### Calculated minimum direct gap, ionisation energy and electron affinity of films that contain selenium

The table collects calculated minimum direct gap, ionisation energy and electron affinity for 16 films that contain selenium. The method was PBE+D3(BJ), and the program VASP. The geometries were not relaxed with the method used here but beforehand with PBEsol.

| crystal | crystal structure | film | minimum direct gap (eV) | ionisation energy (eV) | electron affinity (eV) |
|---|---|---|---|---|---|
| InAgSe2(100) | P4/nmm | 7.9 Å | 0.352 | 4.64 | 4.5 |
| TlCuSe2(110) | I-42d | 8.3 Å | 0.199 | 4.88 | 4.7 |
| ZnHg2Te2Se(100) | Imm2 | 6.6 Å | 0.798 | 4.99 | 4.2 |
| GaCuSe2(110) | I-42d | 7.9 Å | 1.125 | 5.12 | 4.0 |
| Cd3Te2Se(100) | I-4m2 | 9.0 Å | 1.335 | 5.31 | 4.0 |
| NaLiAl2Se4(110) | C222_1 | 13.2 Å | 2.445 | 5.46 | 3.0 |
| ZnSe(10-10) | wurtzite | 13.8 Å | 1.682 | 5.61 | 3.9 |
| Cd5TeSeS3(11-20) | R3m | 8.5 Å | 1.468 | 5.62 | 4.2 |
| CdSe(110) | zinc blende | 12.9 Å | 1.203 | 5.65 | 4.5 |
| ZnCd4Se3S2(100) | Imm2 | 8.3 Å | 1.652 | 5.81 | 4.2 |
| Sn2SeS3(110) | Imm2 | 10.5 Å | 0.712 | 5.83 | 5.1 |
| Zn2SeS(11-20) | R3m | 3.9 Å | 2.665 | 5.89 | 3.2 |
| ZnCd2SeS2(100) | Imm2 | 8.1 Å | 1.812 | 5.90 | 4.1 |
| Zn3Hg2SeS4(11-20) | R3m | 7.9 Å | 1.645 | 5.91 | 4.3 |
| Zn3SeS2(11-20) | P3m1 | 3.9 Å | 2.731 | 5.93 | 3.2 |
| Zn3BeSeS3(11-20) | P3m1 | 3.7 Å | 3.412 | 6.33 | 2.9 |

By and large, the electron affinity falls as the minimum direct gap rises in this table, so that a larger minimum direct gap usually means a smaller electron affinity. Compare Zn3Hg2SeS4(11-20) with GaCuSe2(110). The minimum direct gap of Zn3Hg2SeS4(11-20) is 1.645 eV, that of GaCuSe2(110) 1.125 eV, and yet the electron affinity of Zn3Hg2SeS4(11-20) (4.3 eV) is larger than that of GaCuSe2(110) (4.0 eV). Looking down the column for electron affinity, we find the largest value for Sn2SeS3(110) (5.1 eV) and the smallest for Zn3BeSeS3(11-20) (2.9 eV).